**Computed effective electron mass, effective hole mass and lattice parameter a for crystals of space group R3 that contain oxygen**

For 12 crystals of space group R3 that contain oxygen, the effective electron mass, effective hole mass and lattice parameter a were calculated with LDA using CP2K, and the results are given in the following table.

```
crystal     electron mass (mₑ)  hole mass (mₑ)  a (Å)
AlBi3O6                  1.331           1.543   5.75
ScFeBiSbO6               2.940           4.606   5.61
LaYScAlO6                0.814           1.798   5.55
Sc2SnPbO6                0.731           2.601   5.47
ScGaIn2O6                0.288           1.931   5.30
ScAlSnPbO6               1.180           1.734   5.30
LaAlGa2O6                0.329           2.027   5.19
MgZnGeSnO6               0.263           2.141   5.09
Al3BiO6                  0.577           1.609   5.05
ScAlGa2O6                0.388           2.038   4.99
Al3InO6                  0.383           2.253   4.92
AlGa3O6                  0.285           1.415   4.92
```

A mean lattice parameter a of 5.47 Å was found for the 3 crystals that contain bismuth, against 5.19 Å for the rest. A larger lattice parameter a was usually found in the crystals whose effective electron mass was larger.

Compared with ScGaIn2O6, Al3BiO6 had a larger effective electron mass, 0.577 mₑ against 0.288 mₑ, and yet a smaller lattice parameter a, 5.05 Å against 5.30 Å, contrary to the tendency. Another such case was found for Al3InO6 and MgZnGeSnO6. Of the two, Al3InO6 had the larger effective electron mass, at 0.383 mₑ compared with 0.263 mₑ for MgZnGeSnO6, but its lattice parameter a was smaller, at 4.92 Å against 5.09 Å.